### Crystals of space group C2 and their densities of states near the Fermi level

We report the densities of states near the Fermi level of 10 crystals of space group C2. The values were obtained from PBEsol calculations in FLEUR. All structures were first relaxed with r2SCAN, a method other than the one used here. Unlike the other columns, the mean atomic mass was not calculated but taken from the formula.

\begin{tabular}{lrr}
\hline
crystal & DOS within 0.2 eV of the Fermi level (states/eV per atom) & mean atomic mass (u) \\
\hline
Cu4AuSn & 0.270 & 95.0 \\
ZrTiSi2Ge2 & 0.362 & 56.8 \\
HfTiSi2Ge2 & 0.349 & 71.3 \\
W3Mo5 & 0.574 & 128.9 \\
TiVSi2Ge2 & 0.367 & 50.0 \\
TaNb2Al2W3 & 0.981 & 121.5 \\
TiTaSi2Ge2 & 0.299 & 71.7 \\
TiNbSi2Ge2 & 0.293 & 57.0 \\
TaAl2W3Mo2 & 0.309 & 122.3 \\
Cu4AgSn & 0.284 & 80.1 \\
\hline
\end{tabular}

TaNb2Al2W3 shows the highest density of states near the Fermi level, 0.981 states/eV per atom. At the other end, Cu4AuSn has the lowest density of states near the Fermi level, 0.270 states/eV per atom. For these crystals, knowing the density of states near the Fermi level says little about the mean atomic mass. The 3 crystals that contain tungsten have a mean density of states near the Fermi level of 0.621 states/eV per atom, compared with 0.318 states/eV per atom for the others.